Calculated longitudinal speed of sound, transverse speed of sound, volume per atom and bulk modulus of crystals of space group Pm that contain oxygen

The table below lists the longitudinal speed of sound, transverse speed of sound, volume per atom and bulk modulus of 6 crystals of space group Pm that contain oxygen, as calculated with MACE-MPA-0+D3(BJ) in MACE 0.3.16.

```
crystal,longitudinal speed of sound (km/s),transverse speed of sound (km/s),volume per atom (Å³),bulk modulus (GPa)
SiGe2SnO8,8.2,4.703,9.81,223.4
Ta3SbO10,6.5,3.360,14.08,193.3
Hf2GeSnO8,4.9,2.317,11.22,139.9
Mg3Zn4CdO8,6.0,2.755,12.50,124.4
Mg2ZnCdO4,5.8,2.630,12.97,111.9
CsRb3As4O8,2.9,1.518,20.38,22.0
```

The bulk moduli roughly follow the transverse speeds of sound, with the higher bulk moduli found mostly among the crystals of higher transverse speed of sound. This does not hold for Mg3Zn4CdO8 compared with Hf2GeSnO8. With a higher transverse speed of sound, 2.755 km/s versus 2.317 km/s, Mg3Zn4CdO8 nonetheless has a lower bulk modulus, 124.4 GPa versus 139.9 GPa. The lowest bulk modulus was calculated for CsRb3As4O8, 22.0 GPa, whereas SiGe2SnO8 reaches the highest bulk modulus in the set, 223.4 GPa.